Log entry: band gaps of crystals of space group P-4m2 that contain sulfur

Table of band gaps for 15 crystals of space group P-4m2 that contain sulfur. The calculations were done in GPAW with HSE06@PBE. Before these calculations, all structures had been relaxed with PBEsol. For the mean atomic mass, the formula is all we need, so it isn't a result of the calculations.

\begin{tabular}{lrr}
\hline
crystal & band gap (eV) & mean atomic mass (u) \\
\hline
CdPbS2 & 1.75 & 95.9 \\
CdHgS2 & 1.19 & 94.3 \\
Cd2SeS & 1.63 & 84.0 \\
Cd3HgS4 & 1.57 & 83.3 \\
ZnHgS2 & 1.58 & 82.5 \\
ZrHf3S8 & 1.60 & 73.6 \\
MgHgS2 & 2.12 & 72.3 \\
BeHgS2 & 2.16 & 68.4 \\
Zn3HgS4 & 2.26 & 65.6 \\
CdZnS2 & 2.51 & 60.5 \\
Zr3HfS8 & 1.79 & 59.1 \\
Mg3HgS4 & 2.86 & 50.2 \\
Zn2SO & 1.78 & 44.7 \\
Be2TeS & 2.31 & 44.4 \\
ZnBeS2 & 4.10 & 34.6 \\
\hline
\end{tabular}

In most cases the crystal with the larger band gap has the lower mean atomic mass. Zn3HgS4 and Zn2SO don't fit this. The band gap of Zn3HgS4 is larger (2.26 eV vs. 1.78 eV), but its mean atomic mass of 65.6 u is higher than the 44.7 u of Zn2SO. CdPbS2 and Zn2SO sit side by side in band gap, at 1.75 eV and 1.78 eV, but come apart in mean atomic mass, at 95.9 u and 44.7 u.